## Volume per atom and formation energy of crystals that contain hafnium

For 8 crystals that contain hafnium, the table gives the volume per atom and formation energy. The calculations used PBEsol as implemented in VASP. The mean atomic mass follows directly from the formula and was not calculated.

```
crystal    structure  mean atomic mass (u)  volume per atom (Å³)  formation energy (eV/atom)
KLuHf2O6        Pmm2                 66.70                13.525                     −3.3129
Zr2HfWO8       P-4m2                 56.06                10.598                     −3.0352
HfTiSn2O6     P4/mmm                 55.98                12.851                     −2.4076
ZrHfTi4N6         Pm                 45.44                10.144                     −1.9183
HfCoPtSi2      I-4m2                 97.73                14.260                     −0.8217
Hf2Al3C4    P6_3/mmc                 54.00                11.604                     −0.5474
HfTiSiGe        Pmmm                 81.77                16.289                     −0.5276
Zr4Hf2B5C       P3m1                 65.66                13.870                     −0.5048
```

At 16.289 Å³, the volume per atom of HfTiSiGe is the largest in the set. The volume per atom of ZrHfTi4N6 is the smallest, at 10.144 Å³. The mean atomic mass and the volume per atom tend to rise together. KLuHf2O6 and Zr4Hf2B5C go against this tendency. The mean atomic mass of KLuHf2O6 is higher (66.70 u against 65.66 u), yet its volume per atom is smaller (13.525 Å³ against 13.870 Å³).